In this example, UPET 0.3.1 and PET-MAD-S 1.6 were used to calculate the formation energy and mean nearest-neighbour distance for 7 crystals of space group Amm2, and the results are collected in the table below. Unlike the other columns, the mean atomic mass comes from the formula alone, not from the calculations.

| crystal | mean atomic mass (u) | formation energy (eV/atom) | mean nearest-neighbour distance (Å) |
|---|---|---|---|
| Ca4Bi2PN | 78 | -0.899 | 2.7262 |
| SrCdSn2 | 109 | -0.297 | 3.1083 |
| Pb10Te3Se3S4 | 141 | -0.605 | 2.9852 |
| AlGa3Sb4 | 90 | -0.241 | 2.6611 |
| CaCdSn2 | 97 | -0.286 | 3.0377 |
| Al3GeB5 | 23 | 0.260 | 1.9539 |
| TiNbSi4 | 42 | -0.508 | 2.4973 |

- As a general pattern, the mean nearest-neighbour distance tends to be larger where the mean atomic mass is higher. Some crystals may not follow it.
- Not every pair follows it. Compare Pb10Te3Se3S4 and SrCdSn2: the mean atomic mass of Pb10Te3Se3S4 is 141 u, that of SrCdSn2 is 109 u, but for the mean nearest-neighbour distance we find 2.9852 Å for Pb10Te3Se3S4 and 3.1083 Å for SrCdSn2, so the mean nearest-neighbour distance of Pb10Te3Se3S4 is smaller.
- A quick scan shows that the mean nearest-neighbour distance ranges from 1.9539 Å for Al3GeB5 up to 3.1083 Å for SrCdSn2.